For 15 crystals of space group P3m1 that contain germanium I calculated the volume per atom and density with MACE-MPA-0, running the calculations in MACE. The table lists the results. The mean atomic mass is not a result of the calculations. It follows directly from each formula.

| crystal | mean atomic mass (u) | volume per atom (Å³) | density (g/cm³) |
|---|---|---|---|
| Si4Ge3Sn | 56.12 | 23.330 | 4.0 |
| Co3Ni4Ge4 | 63.83 | 12.366 | 8.6 |
| Pd3Pt2Ge2Sn3 | 121.08 | 20.797 | 9.7 |
| TaGeSnC | 96.08 | 18.582 | 8.6 |
| Pd2Ir2SiGe | 116.33 | 15.192 | 12.7 |
| NbGeSnC | 74.06 | 18.513 | 6.6 |
| Si7Ge5 | 46.65 | 21.619 | 3.6 |
| SiGeSn | 73.14 | 26.062 | 4.7 |
| Ti2GeSnC2 | 51.85 | 16.713 | 5.2 |
| Zn2Cd3GeO6 | 53.05 | 14.873 | 5.9 |
| CoNi3PtGe | 83.79 | 12.253 | 11.4 |
| Si7Ge | 33.65 | 20.881 | 2.7 |
| Si3Ge13 | 64.28 | 22.866 | 4.7 |
| Co5Ni3SiGe3 | 59.73 | 11.499 | 8.6 |
| VGeSnC | 63.57 | 18.097 | 5.8 |

The volume per atom ranges from 11.499 Å³ for Co5Ni3SiGe3 up to 26.062 Å³ for SiGeSn. As a rule, the density is lower where the volume per atom is larger, though not in every case. Pd3Pt2Ge2Sn3 has a larger volume per atom than Zn2Cd3GeO6 (20.797 Å³ against 14.873 Å³), yet its density is higher (9.7 g/cm³ against 5.9 g/cm³). Its atoms being heavier on average (121.08 u against 53.05 u for Zn2Cd3GeO6) is what makes Pd3Pt2Ge2Sn3 the denser crystal, even with its larger volume per atom. Density is simply the mean atomic mass divided by the volume per atom.